For 13 crystals of two elements, the densities were computed with PBE using VASP 6.6.1, and the results are collected in the following table. Mean atomic masses were derived from the formulas and are not outputs of the calculations.

```
crystal             mean atomic mass (u)  density (g/cm³)
Os3Ge (Cu3Au type)                   161            18.28
Mo3Sb (P6_3/mmc)                     102            10.07
CrTe (rock salt)                      90             6.37
Ge5Sn (Cmmm)                          80             6.35
BaMo (Cmcm)                          117             5.89
CrI (CsCl type)                       89             5.51
MgI2 (R3m)                            93             3.91
Si2N (P2)                             23             3.09
Na2I (I4/mmm)                         58             2.61
BeS (Cmmm)                            21             2.55
Si4O (Pmmm)                           26             2.34
BeH (Pnma)                             5             1.23
NaH8 (Pm-3m)                           3             0.81
```

Of the crystals listed, Os3Ge has the highest density, 18.28 g/cm³, and NaH8 has the lowest density, 0.81 g/cm³. The densities roughly follow the mean atomic masses, with the higher densities found mostly among the crystals of higher mean atomic mass. This does not hold for MgI2 compared with Ge5Sn. With a higher mean atomic mass, 93 u versus 80 u, MgI2 nonetheless has a lower density, 3.91 g/cm³ versus 6.35 g/cm³. The lower density of MgI2 compared with Ge5Sn is explained by its volume per atom of 39.4 Å³, against 21.0 Å³, which outweighs its heavier atoms.